Results for point defects in crystals that contain tellurium: maximum gap near the Fermi level and distance to the site's neighbours

This table contains 12 point defects in crystals that contain tellurium together with their maximum gap near the Fermi level and distance to the site's neighbours. None of the values were taken from elsewhere, since I calculated all of them with PBEsol in the unnamed code.

```json
[
  {"crystal": "Zn3Cd2Te2S3", "crystal structure": "R3m", "defect": "Cl-doped, cell of 40 atoms", "max. gap near the Fermi level (eV)": 0.3, "mean distance to neighbours (Å)": 2.660},
  {"crystal": "ZnTe", "crystal structure": "zinc blende", "defect": "Sn-doped, cell of 32 atoms", "max. gap near the Fermi level (eV)": 0.5, "mean distance to neighbours (Å)": 3.001},
  {"crystal": "Mg2Cd3Te3Se2", "crystal structure": "Cm", "defect": "Bi-doped, cell of 30 atoms", "max. gap near the Fermi level (eV)": 0.5, "mean distance to neighbours (Å)": 2.832},
  {"crystal": "LaBiTe2O", "crystal structure": "P4/nmm", "defect": "Se-doped, cell of 30 atoms", "max. gap near the Fermi level (eV)": 0.5, "mean distance to neighbours (Å)": 2.658},
  {"crystal": "MgHgTe2", "crystal structure": "I-42d", "defect": "10% Ag", "max. gap near the Fermi level (eV)": 0.6, "mean distance to neighbours (Å)": 2.727},
  {"crystal": "Zn5CdTeSe5", "crystal structure": "Cm", "defect": "20% Cu", "max. gap near the Fermi level (eV)": 0.8, "mean distance to neighbours (Å)": 2.392},
  {"crystal": "Zn4BeTe2Se3", "crystal structure": "Imm2", "defect": "Ga-doped, cell of 30 atoms", "max. gap near the Fermi level (eV)": 0.9, "mean distance to neighbours (Å)": 2.630},
  {"crystal": "BaTe", "crystal structure": "rock salt", "defect": "Sb-doped, cell of 32 atoms", "max. gap near the Fermi level (eV)": 1.1, "mean distance to neighbours (Å)": 3.483},
  {"crystal": "InTe", "crystal structure": "–", "defect": "Cd-doped, sheet, cell of 36 atoms", "max. gap near the Fermi level (eV)": 1.2, "mean distance to neighbours (Å)": 2.793},
  {"crystal": "Ga2TeSe2", "crystal structure": "I4_1md", "defect": "P-doped, cell of 30 atoms", "max. gap near the Fermi level (eV)": 1.3, "mean distance to neighbours (Å)": 2.338},
  {"crystal": "Sr4Te3S", "crystal structure": "Pm-3m", "defect": "K-doped, cell of 32 atoms", "max. gap near the Fermi level (eV)": 1.8, "mean distance to neighbours (Å)": 3.295},
  {"crystal": "Sc6TeO12", "crystal structure": "R-3", "defect": "Y-doped, cell of 38 atoms", "max. gap near the Fermi level (eV)": 3.5, "mean distance to neighbours (Å)": 2.237}
]
```

For these crystals, knowing the distance to the site's neighbours does not tell me much about the maximum gap near the Fermi level. I found the largest distance to the site's neighbours for Sb-doped BaTe, at 3.483 Å, while the smallest belongs to Y-doped Sc6TeO12, at 2.237 Å.